The density of states near the Fermi level and Fermi velocity given here for 8 crystals of the NiAs type came from HSE06 calculations run in VASP. Before these calculations, all structures were relaxed with r2SCAN. Unlike the other columns, the mean atomic mass came directly from the formula of each crystal.

```
crystal	DOS within 0.2 eV of the Fermi level (states/eV per atom)	mean Fermi velocity (×10⁵ m/s)	mean atomic mass (u)
PtTe	0.4	8.2	161
InAs	0.3	8.7	95
PdTe	0.4	7.3	117
AuSn	0.3	13.1	158
MoN	0.4	8.9	55
NbS	0.5	7.3	62
GaP	0.3	8.8	50
BP	0.2	12.7	21
```

In most pairs of crystals, the one with the higher Fermi velocity had the lower density of states near the Fermi level. MoN and InAs did not fit this. The Fermi velocity of MoN was higher (8.9 ×10⁵ m/s against 8.7 ×10⁵ m/s), but its density of states near the Fermi level, 0.4 states/eV per atom, was higher than the 0.3 states/eV per atom of InAs.